**Table of gap between filled and empty levels and pair interaction energy for point defects in crystals that contain selenium**

This table contains 7 point defects in crystals that contain selenium. Their gap between filled and empty levels and pair interaction energy were computed with PBEsol in the unnamed plane-wave code.

```
crystal,crystal structure,defect,gap between filled and empty levels (eV),"pair interaction energy, negative for attraction (eV)"
In2SeS2,I4_1md,"middle pair of Po dopants, cell of 40 atoms",1.261,0.01
Zn2Cd2SeS3,R3m,"close pair of Mg dopants, cell of 48 atoms",0.572,0.02
CdSe,wurtzite,"close pair of Sn dopants, cell of 36 atoms",0.160,-1.61
ZnSe,wurtzite,"close pair of Ag dopants, cell of 36 atoms",0.000,-0.19
MgSe,zinc blende,"far pair of Mn dopants, cell of 54 atoms",1.830,0.00
Cu2ZnSnSe4,I-42m,"middle pair of C dopants, cell of 32 atoms",0.000,0.09
InAg2BSe4,I-4,"far pair of P dopants, cell of 32 atoms",0.000,-0.02
```

The pair interaction energy ranges from -1.61 eV for CdSe (close pair of Sn dopants) to 0.09 eV for Cu2ZnSnSe4 (middle pair of C dopants). No clear relation between the gap between filled and empty levels and the pair interaction energy is apparent in this table.